Crystals of three elements: calculated band gaps

For this part of the work we calculated the band gaps of 6 crystals of three elements, using rev-vdW-DF2 as implemented in Quantum ESPRESSO, and the results are collected in the table below. All calculations start from structures that had previously been relaxed with LDA. The mean atomic mass in the table is not a result of the calculations but follows directly from the formula.

```json
[
  {"crystal": "RbYAl8", "structure": "C2/m", "band gap (eV)": 0.000, "mean atomic mass (u)": 39},
  {"crystal": "TiZn6W", "structure": "P4/mmm", "band gap (eV)": 0.000, "mean atomic mass (u)": 78},
  {"crystal": "IrSbS", "structure": "Pmn2_1", "band gap (eV)": 0.494, "mean atomic mass (u)": 115},
  {"crystal": "Ag3AuS2", "structure": "R32", "band gap (eV)": 0.969, "mean atomic mass (u)": 97},
  {"crystal": "CaZrO3", "structure": "Pnma", "band gap (eV)": 4.093, "mean atomic mass (u)": 36},
  {"crystal": "CaHfO3", "structure": "Pnma", "band gap (eV)": 4.625, "mean atomic mass (u)": 53}
]
```

We see no clear relation between the band gap and the mean atomic mass in this table.